Comparing outward shift of the neighbours, defect formation energy and maximum shift of a host atom among point defects in crystals that contain tungsten

The table below lists the calculated outward shift of the neighbours, defect formation energy and maximum shift of a host atom of 14 point defects in crystals that contain tungsten, obtained with PET-OMat-S+D3(BJ) in UPET.

```
crystal    crystal structure                                            defect  mean outward shift of neighbours (Å)  defect formation energy (eV)  max. shift of a host atom (Å)
WMoTeS3                 P3m1               Te-on-Mo antisite, cell of 24 atoms                                  0.22                           4.4                          0.274
WSeS                    P3m1         W vacancy (site 1 of 4), cell of 35 atoms                                 -0.04                           4.9                          0.172
W3MoSe7S                P3m1  Se-on-W antisite (site 2 of 3), cell of 36 atoms                                  0.12                           4.7                          0.169
W3MoSe8                P-6m2  Se-on-W antisite (site 1 of 2), cell of 36 atoms                                  0.12                           4.2                          0.153
WMoTe2S2              Pmn2_1         S vacancy (site 2 of 2), cell of 23 atoms                                  0.10                           3.0                          0.139
WMoSe3S                 P3m1                 S-on-W antisite, cell of 24 atoms                                  0.06                           4.1                          0.115
W5Se4S6                   Cm         S vacancy (site 5 of 6), cell of 29 atoms                                 -0.02                           3.7                          0.097
WMo3S8                  Pmm2         S vacancy (site 1 of 4), cell of 23 atoms                                 -0.01                           3.4                          0.055
WMoTeSe3                P3m1        Se vacancy (site 1 of 3), cell of 23 atoms                                 -0.05                           3.6                          0.053
W4TeS7                  P3m1         S vacancy (site 7 of 7), cell of 35 atoms                                 -0.01                           3.7                          0.050
WMo3Se2S6               P3m1         S vacancy (site 3 of 6), cell of 35 atoms                                 -0.02                           3.7                          0.049
W3MoS8                 P-6m2         S vacancy (site 2 of 4), cell of 47 atoms                                 -0.03                           3.6                          0.043
W4SeS7                    Pm  Se-on-S antisite (site 5 of 7), cell of 24 atoms                                  0.02                           0.6                          0.020
WMoSe4                 P-6m2                W-on-Mo antisite, cell of 24 atoms                                  0.00                           0.4                          0.005
```

The maximum shift of a host atom spans from 0.005 Å for the W-on-Mo antisite in WMoSe4 up to 0.274 Å for the Te-on-Mo antisite in WMoTeS3. There is a general trend for the maximum shift of a host atom to be larger where the defect formation energy is higher. Not every crystal follows this pattern. Compare the S vacancy in W4TeS7 and the S vacancy in WMoTe2S2, whose defect formation energy values are 3.7 eV and 3.0 eV, respectively. Although the defect formation energy of the S vacancy in W4TeS7 is higher, its maximum shift of a host atom (0.050 Å) is smaller than that of the S vacancy in WMoTe2S2 (0.139 Å). Here the defects carry no charge, and their energies assume that atoms are exchanged with the pure elements.